### Calculated minimum direct gaps for a set of crystals that contain silicon

I calculated the minimum direct gaps of 9 crystals that contain silicon with LDA in Quantum ESPRESSO. The results are in the table. Before these calculations, the structures were relaxed with r2SCAN, a different method. Unlike the other columns, the mean atomic mass follows directly from the formula.

```
crystal    structure  mean atomic mass (u)  minimum direct gap (eV)
Al2SiO5         C2/c                 20.26                    5.949
Ge2SiN4           Pm                 32.77                    2.902
SnSiO4      P2_12_12                 35.13                    2.557
MgSiAs2O8       Amm2                 27.52                    2.311
SiSn3O8         P2/m                 42.68                    1.376
Si9C             I-4                 26.48                    1.026
CrSi2         P6_222                 36.06                    0.496
Si2GeC         I-42d                 35.20                    0.477
SiGe        wurtzite                 50.36                    0.356
```

The minimum direct gap is largest for Al2SiO5 (5.949 eV) and smallest for SiGe (0.356 eV). As a tendency, a higher mean atomic mass goes with a smaller minimum direct gap. SnSiO4 and Si9C go against this. The mean atomic mass of SnSiO4 is higher (35.13 u against 26.48 u), but its minimum direct gap is larger (2.557 eV against 1.026 eV). SiSn3O8 is another exception. Its mean atomic mass is higher than that of Si2GeC (42.68 u against 35.20 u), yet its minimum direct gap is larger (1.376 eV against 0.477 eV).